This table collects calculated work function and density of states near the Fermi level for 8 films that contain titanium, obtained with PBE as implemented in Quantum ESPRESSO 7.5.

| crystal | crystal structure | film | work function (eV) | DOS within 0.2 eV of the Fermi level (states/eV per atom) |
|---|---|---|---|---|
| TiTa2NbSi4(100) | – | 7 Å, Nb at the surface | 4.087 | 0.749 |
| Ti2O(11-20) | CdI2 type | 8.9 Å | 3.181 | 0.793 |
| TiBeB(11-20) | P-6m2 | 9.8 Å | 4.285 | 0.588 |
| TiH2(111) | fluorite | 5.1 Å | 4.163 | 0.692 |
| TiSe(001) | Pnma | 9.4 Å | 3.941 | 1.163 |
| Ti2AlGa(110) | Pmmm | 9.3 Å | 4.289 | 1.131 |
| HfTi2N3(110) | – | 9 Å, Hf at the surface | 3.759 | 0.561 |
| TiAl2(010) | Cmmm | 6.1 Å | 4.256 | 0.442 |

Of all entries, Ti2AlGa(110) has the largest work function (4.289 eV) and Ti2O(11-20) the smallest (3.181 eV). Sorting the entries by work function gives no recognizable pattern in the density of states near the Fermi level. Although the work function of TiBeB(11-20) (4.285 eV) is close to that of Ti2AlGa(110) (4.289 eV), their density of states near the Fermi level differs clearly, at 0.588 states/eV per atom and 1.131 states/eV per atom.